# A table of crystals of space group R-3m with their mean nearest-neighbour distance and density

Here are 13 crystals of space group R-3m together with their mean nearest-neighbour distance and density. These values are calculated, not measured: the method is MACE-MPA-0, and the program is MACE. One column is different: the mean atomic mass is simply taken from the formula of each crystal.

| crystal | mean atomic mass (u) | mean nearest-neighbour distance (Å) | density (g/cm³) |
|---|---|---|---|
| ZnAu4 | 170.7 | 2.8035 | 16.175 |
| Pb7Se5S2 | 136.4 | 3.0718 | 7.713 |
| Hf2Al3Au | 105.8 | 2.7788 | 10.039 |
| Sn7Se5S2 | 92.1 | 2.9846 | 5.681 |
| Ta6NbC7 | 90.2 | 2.2328 | 13.360 |
| Ru2N | 72.0 | 2.1609 | 10.637 |
| Ge7Se5S2 | 69.1 | 2.7882 | 5.223 |
| Ti3WC4 | 46.9 | 2.1619 | 7.649 |
| FeRuSi4 | 44.9 | 2.3535 | 5.252 |
| TiAl | 37.4 | 2.8475 | 3.735 |
| MnNi6O8 | 35.7 | 2.0341 | 5.845 |
| Mg4ZnO5 | 24.3 | 2.1273 | 4.131 |
| GaB12C2 | 14.9 | 1.6846 | 3.170 |

As a rule, mean atomic mass and density move together in this table. A higher mean atomic mass tends to come with a higher density, though not in every case. Compare Pb7Se5S2 and Ta6NbC7. Pb7Se5S2 has the higher mean atomic mass, 136.4 u against 90.2 u. But its density, 7.713 g/cm³, is lower than the 13.360 g/cm³ of Ta6NbC7.

The reason Pb7Se5S2 is less dense than Ta6NbC7, despite its heavier atoms, is the volume per atom, 29.4 Å³ for Pb7Se5S2 against 11.2 Å³ for Ta6NbC7. In the sequence Ge7Se5S2 5.223 g/cm³, Sn7Se5S2 5.681 g/cm³, Pb7Se5S2 7.713 g/cm³, only one element is replaced by the next one down its group, and each step raises the density.